On the ionisation energy, electron affinity and minimum direct gap of films that contain oxygen

The following table lists 13 films that contain oxygen together with their ionisation energy, electron affinity and minimum direct gap, values that were obtained from PBE calculations carried out in GPAW. Before these calculations were carried out, the crystal structures had been relaxed with a different method, r2SCAN.

| crystal | crystal structure | film | ionisation energy (eV) | electron affinity (eV) | minimum direct gap (eV) |
|---|---|---|---|---|---|
| NaCNO(11-20) | R3m | 8.6 Å | 6.07 | 1.4 | 4.655 |
| ZrGeO4(001) | I4_1/a | 10.5 Å | 7.45 | 3.6 | 3.923 |
| SiGeO4(001) | C2 | 19.0 Å | 8.05 | 4.9 | 3.179 |
| NaNO2(110) | Imm2 | 6.1 Å | 5.69 | 2.9 | 2.754 |
| YVO4(001) | I4_1/a | 11.1 Å | 7.21 | 4.6 | 2.616 |
| TiO2(10-11) | P6_222 | 3.9 Å | 7.30 | 4.7 | 2.585 |
| NaIO4(001) | I4_1/a | 14.7 Å | 8.20 | 5.8 | 2.409 |
| ScTaO4(100) | I-4m2 | 5.9 Å | 6.33 | 4.2 | 2.305 |
| GeO2(101) | rutile | 7.3 Å | 7.03 | 4.8 | 2.189 |
| TaNO(001) | P2_1/c | 10.3 Å | 6.95 | 5.1 | 1.824 |
| MgSb2O6(100) | P4_2/mnm | 9.4 Å | 8.11 | 6.3 | 1.770 |
| Zn2SnO4(010) | Pbam | 9.7 Å | 6.16 | 4.7 | 1.467 |
| Ag4WO4(110) | I4/mmm | 9.9 Å | 4.78 | 3.8 | 0.985 |

The ionisation energy and the electron affinity broadly move together in this set, so that crystals with a higher ionisation energy mostly show a larger electron affinity as well. An exception can be seen in ZrGeO4(001) compared with Zn2SnO4(010), since ZrGeO4(001) has a higher ionisation energy (7.45 eV as opposed to 6.16 eV) but a smaller electron affinity (3.6 eV as opposed to 4.7 eV). NaCNO(11-20) and Zn2SnO4(010) have nearly the same ionisation energy, 6.07 eV and 6.16 eV, yet their values of electron affinity differ clearly, at 1.4 eV and 4.7 eV.